**Work function and density of states near the Fermi level of single layers**

The table lists work function and density of states near the Fermi level for 17 single layers, calculated with PBEsol in GPAW. Structural relaxation was carried out in advance with PBE+D3(BJ), and the values were calculated for those structures.

| crystal | work function (eV) | DOS within 0.2 eV of the Fermi level (states/eV per atom) |
|---|---|---|
| NbSe2 | 5.56 | 0.88 |
| TaSe2 | 5.44 | 0.80 |
| TaMoSe4 | 5.45 | 0.59 |
| Ta2WS6 | 5.97 | 0.53 |
| ReMoS4 | 4.54 | 0.52 |
| VSnSe4 | 5.38 | 0.51 |
| TaS2 | 5.10 | 0.50 |
| HfVS4 | 5.86 | 0.49 |
| SiTe2 | 4.81 | 0.44 |
| VSnS4 | 5.98 | 0.44 |
| ZrTaS4 | 5.32 | 0.37 |
| TiSe2 | 5.34 | 0.31 |
| HfTe2 | 4.70 | 0.29 |
| ZrTeSe | 4.96 | 0.27 |
| TiSnSe4 | 5.76 | 0.21 |
| ZrSnSe4 | 5.78 | 0.21 |
| Ta2PdS6 | 5.62 | 0.16 |

In this table, density of states near the Fermi level and work function show no clear relation to each other. The highest density of states near the Fermi level in the table belongs to NbSe2 (0.88 states/eV per atom), the lowest to Ta2PdS6 (0.16 states/eV per atom).

Although the density of states near the Fermi level of Ta2WS6 (0.53 states/eV per atom) is close to that of ReMoS4 (0.52 states/eV per atom), the two differ noticeably in work function, with 5.97 eV against 4.54 eV. Among the 3 crystals that contain zirconium, the density of states near the Fermi level averages 0.28 states/eV per atom. For the remaining crystals, the average is 0.48 states/eV per atom.